**Crystals that contain cobalt compared by formation energy, maximum atomic spin moment, density of states near the Fermi level and degree of spin polarisation near the Fermi level**

The table below lists the formation energy, maximum atomic spin moment, density of states near the Fermi level and degree of spin polarisation near the Fermi level of 8 crystals that contain cobalt, as calculated with PBEsol in GPAW.

```
crystal,formation energy (eV/atom),max. spin moment of an atom (μB),DOS within 0.2 eV of the Fermi level (states/eV per atom),degree of spin polarisation (%)
Al4CoNiPt2 (I4mm),-0.7774,0.5,0.4,10.5
InCoNi2Bi (P3m1),0.1418,1.4,1.3,63.9
Co3Au3Sn2 (Pmm2),0.1580,1.4,1.1,62.1
ScCo5 (P6/mmm),-0.0962,1.5,1.5,72.9
Ga2Fe4Co (R-3m),-0.1471,2.2,0.8,22.8
Sr2CoTeO6 (I4/m),-1.9256,2.5,0.6,99.6
Co3TeO6 (R3),-0.8287,2.6,0.9,88.5
CrCo2CuO4 (C2/m),-0.8642,3.1,0.2,16.0
```

Of the crystals listed, CrCo2CuO4 has the largest maximum atomic spin moment, at 3.1 μB, and Al4CoNiPt2 the smallest maximum atomic spin moment, at 0.5 μB. In general, the maximum atomic spin moment decreases as the formation energy increases, although the correspondence is not strict. One departure concerns ScCo5 and Al4CoNiPt2. With a formation energy of −0.0962 eV/atom, ScCo5 exceeds Al4CoNiPt2 (−0.7774 eV/atom), while its maximum atomic spin moment, at 1.5 μB, is larger than that of Al4CoNiPt2, at 0.5 μB. Separating out the 3 crystals that contain oxygen gives a mean maximum atomic spin moment of 2.7 μB for this group and 1.4 μB for the others.